**Crystals that contain tellurium, calculated formation energy, density and mean nearest-neighbour distance**

Using SevenNet with SevenNet-0, we computed the formation energy, density and mean nearest-neighbour distance of 13 crystals that contain tellurium. The table gives the values.

```
crystal              formation energy (eV/atom)  density (g/cm³)  mean nearest-neighbour distance (Å)
In2Pt8Te (P4/mmm)                       -0.2996           16.438                               2.7982
Pd3PtTe4 (P-3m1)                        -0.3653            9.501                               2.7833
Hg2TeSe (P3m1)                          -0.1906            7.422                               2.7540
Hg2Pb2Te2SeS (Pmm2)                     -0.2632            6.550                               2.7846
Zn2HgTe2Se (P3m1)                       -0.4040            6.176                               2.6528
CsTaTe3 (P6_3/mmc)                      -0.6518            5.970                               3.0662
Zn5PbTe6 (P3m1)                         -0.4579            5.643                               2.7165
Cd2TeSe (Pmn2_1)                        -0.5501            5.420                               2.7385
Ag2GeTeS2 (Imm2)                        -0.1992            5.118                               2.4153
Cd4TeSeS2 (Amm2)                        -0.5746            5.064                               2.6315
Zn2TeS (P3m1)                           -0.5753            4.861                               2.4584
Li2Cu2TeO6 (C2/m)                       -1.1888            4.840                               1.9873
Li2CuTeS3I (Cm)                         -0.6160            3.658                               2.4192
```

As a tendency, a higher density went with a higher formation energy in this table. Comparing Zn2HgTe2Se with Ag2GeTeS2 gave an exception. Zn2HgTe2Se had a higher density, 6.176 g/cm³ against 5.118 g/cm³, and still a formation energy that was lower, -0.4040 eV/atom against -0.1992 eV/atom. Likewise, CsTaTe3 had a higher density than Cd4TeSeS2, 5.970 g/cm³ as opposed to 5.064 g/cm³, while the formation energy of CsTaTe3 was lower than that of Cd4TeSeS2, -0.6518 eV/atom as opposed to -0.5746 eV/atom.